## Calculation record: band gap, mean nearest-neighbour distance and effective electron mass of crystals of four elements

This table contains 11 crystals of four elements. For each, the band gap, mean nearest-neighbour distance and effective electron mass were calculated with AM05 in SIESTA 5.4.2.

```
crystal      structure  band gap (eV)  mean nearest-neighbour distance (Å)  electron mass (mₑ)
KLaHf2O6          Amm2          3.390                               2.1898                 0.6
RbNaSeO4         P-3m1          3.110                               1.9671                 0.6
Li2ZrMoO6           R3          3.081                               1.9497                 2.7
Al6Cd4SO12       I-43m          2.897                               1.8819                 0.4
MgHfBi2O6           R3          2.895                               2.1218                 0.7
ScInCdO4           R3m          1.284                               2.1170                 0.2
Tl2BiAsCl8        Immm          1.262                               2.6528                 0.5
Ag2SnBr4Cl2     I4/mmm          1.070                               2.7355                 0.3
Mg2ZrSnO6       P4/mmm          0.931                               2.1852                 0.3
Cd3TeSeS            Cm          0.586                               2.6146                 0.1
Li2GaRhO4        P-3m1          0.458                               1.8499                 0.4
```

Across the table, the band gap mostly increases with the effective electron mass. Compared with ScInCdO4, Li2GaRhO4 has a larger effective electron mass (0.4 mₑ against 0.2 mₑ) but a band gap that is smaller (0.458 eV against 1.284 eV). This pair runs against the tendency. In the table, the band gap of KLaHf2O6 (3.390 eV) is the largest, and that of Li2GaRhO4 (0.458 eV) the smallest. For the 8 crystals that contain oxygen, the mean band gap is 2.256 eV. The remaining entries average 0.973 eV.

Band gaps calculated with AM05 are usually smaller than measured ones.